# Results: elastic constant C44, volume per atom and elastic constant C13 of crystals that contain selenium

Below are the elastic constant C44, volume per atom and elastic constant C13 of 9 crystals that contain selenium. Every value was computed with PET-OMat-S using UPET.

| crystal | structure | C44 (GPa) | volume per atom (Å³) | C13 (GPa) |
|---|---|---|---|---|
| Ge2SnTe2Se | P-3m1 | 43.45 | 27.35 | 36.12 |
| Sn2SeS | R-3m | 39.47 | 26.36 | 42.55 |
| Sr3SeS2 | P-3m1 | 35.90 | 28.99 | 28.76 |
| SnPb2Te2Se | P-3m1 | 34.31 | 32.78 | 34.01 |
| Ba2TaAlSe6 | P4/mmm | 26.90 | 26.89 | 35.39 |
| ZnInAsSe | R3m | 21.39 | 26.89 | 28.31 |
| CaLa4HgSe8 | I-4 | 18.93 | 26.85 | 27.73 |
| Mg8Te2Se3S3 | P3m1 | 13.42 | 27.11 | 29.72 |
| Cd7Te5Se2 | R3m | 11.92 | 34.45 | 23.56 |

Ge2SnTe2Se has the highest elastic constant C44 in the table, at 43.45 GPa, while Cd7Te5Se2 has the lowest elastic constant C44, at 11.92 GPa. A higher elastic constant C44 tends to go with a higher elastic constant C13, although not in every case. Comparing Sr3SeS2 and Ba2TaAlSe6 shows an exception. The elastic constant C44 is higher for Sr3SeS2 (35.90 GPa) than for Ba2TaAlSe6 (26.90 GPa). The elastic constant C13, however, is lower for Sr3SeS2 (28.76 GPa) than for Ba2TaAlSe6 (35.39 GPa).

Whether all of these crystals can be made is not something these calculations show. Some of them have only ever been modelled.